The table lists the mean nearest-neighbour distance and density of 10 crystals that contain arsenic. The values were calculated with r2SCAN+rVV10 in VASP. The mean atomic mass was not computed in the calculations. It is derived from the formula.

```
crystal,structure,mean atomic mass (u),mean nearest-neighbour distance (Å),density (g/cm³)
InSbAsN,P3m1,81.38,2.342,6.037
AlBAs2,P-3m1,46.91,2.307,4.907
InB3As2N2,P3m1,40.64,1.973,5.317
Al3SbAs2,P3m1,58.76,2.487,3.929
Al2GaAs3,P3m1,58.08,2.450,4.251
Ga6AsN5,R32,46.94,1.900,5.155
GaB3As2N2,P3m1,35.00,1.862,4.338
InB2As3,Fmm2,60.20,2.048,4.652
BAs,P-6m2,42.87,1.944,3.833
LaRu2As2,I4/mmm,98.18,2.600,8.661
```

Crystals with a higher mean atomic mass mostly have a larger mean nearest-neighbour distance as well. Compare InSbAsN and Al3SbAs2. The mean atomic mass is 81.38 u for InSbAsN and 58.76 u for Al3SbAs2. The mean nearest-neighbour distance is 2.342 Å for InSbAsN and 2.487 Å for Al3SbAs2. So InSbAsN has the higher mean atomic mass but the smaller mean nearest-neighbour distance. The comparison of Ga6AsN5 with InB3As2N2 also runs against the tendency. The mean atomic mass of Ga6AsN5 is 46.94 u, and that of InB3As2N2 is 40.64 u. The mean nearest-neighbour distance of Ga6AsN5, however, is smaller, at 1.900 Å compared with 1.973 Å. The mean nearest-neighbour distance ranges from 1.862 Å for GaB3As2N2 to 2.600 Å for LaRu2As2.